Calculated values: ionisation energy and minimum direct gap of films with (11-20) faces

For 13 films with (11-20) faces, the table gives the ionisation energy and minimum direct gap as calculated with WC in SIESTA. The calculations use structures previously relaxed with PBEsol.

```
crystal,crystal structure,film,ionisation energy (eV),minimum direct gap (eV)
Y2CoAgSb2(11-20),R3m,4.6 Å,3.252,0.309
In2TeC(11-20),R3m,5.9 Å,4.534,0.415
Al2TeC(11-20),R3m,9.1 Å,4.279,0.553
ScAlN2(11-20),R-3m,7.6 Å,3.497,0.814
Tl3AsSe3(11-20),R3m,9.8 Å,4.580,1.085
GaAlAs2(11-20),P3m1,6.0 Å,5.312,1.283
ZnCd2Te2Se(11-20),P3m1,8.8 Å,5.354,1.601
Ga3AlAs4(11-20),P3m1,4.0 Å,5.532,1.877
AlAs(11-20),wurtzite,4.0 Å,5.635,2.143
MgCdTe2(11-20),P3m1,6.9 Å,5.559,2.423
AlGaPN(11-20),P3m1,3.5 Å,5.514,2.462
Mg2Zn3S5(11-20),R3m,5.8 Å,6.106,3.114
Y2ScAlO6(11-20),P-6m2,5.3 Å,4.719,3.204
```

A higher ionisation energy mostly goes with a larger minimum direct gap. Ga3AlAs4(11-20) runs against this tendency: its ionisation energy is higher than that of Y2ScAlO6(11-20) (5.532 eV vs. 4.719 eV), but its minimum direct gap is smaller (1.877 eV vs. 3.204 eV).